The table lists the mean nearest-neighbour distance and formation energy of 9 crystals that contain silicon, calculated with SevenNet-0 in SevenNet.

```json
[
  {"crystal": "SiGe2PbO8", "structure": "P3m1", "mean nearest-neighbour distance (Å)": 1.712, "formation energy (eV/atom)": -1.5571},
  {"crystal": "CaSi2", "structure": "fluorite", "mean nearest-neighbour distance (Å)": 2.866, "formation energy (eV/atom)": 0.5741},
  {"crystal": "TiSi2O6", "structure": "P-3m1", "mean nearest-neighbour distance (Å)": 1.882, "formation energy (eV/atom)": -2.0690},
  {"crystal": "TiSi", "structure": "rock salt", "mean nearest-neighbour distance (Å)": 2.550, "formation energy (eV/atom)": -0.4762},
  {"crystal": "Ti2NiPtSi2Ge2", "structure": "Pm", "mean nearest-neighbour distance (Å)": 2.515, "formation energy (eV/atom)": -0.5127},
  {"crystal": "HfSi3O8", "structure": "Fmm2", "mean nearest-neighbour distance (Å)": 1.649, "formation energy (eV/atom)": -2.9585},
  {"crystal": "GaSi", "structure": "rock salt", "mean nearest-neighbour distance (Å)": 2.601, "formation energy (eV/atom)": 0.1430},
  {"crystal": "Si5GeC6", "structure": "P3m1", "mean nearest-neighbour distance (Å)": 1.903, "formation energy (eV/atom)": -0.1601},
  {"crystal": "CoNiPd2Si2Ge2", "structure": "Pm", "mean nearest-neighbour distance (Å)": 2.400, "formation energy (eV/atom)": -0.4055}
]
```

There is a general trend in the table. When the formation energy is higher, the mean nearest-neighbour distance is in most cases larger as well. An exception can be seen in Si5GeC6 and TiSi. With a formation energy of -0.1601 eV/atom against -0.4762 eV/atom, Si5GeC6 has the higher formation energy, and still its mean nearest-neighbour distance is smaller: 1.903 Å against 2.550 Å for TiSi. The 3 crystals that contain oxygen have a mean formation energy of -2.1949 eV/atom. For the others, the mean is -0.1396 eV/atom. Of the crystals in the table, CaSi2 has the highest formation energy (0.5741 eV/atom) and HfSi3O8 has the lowest formation energy (-2.9585 eV/atom).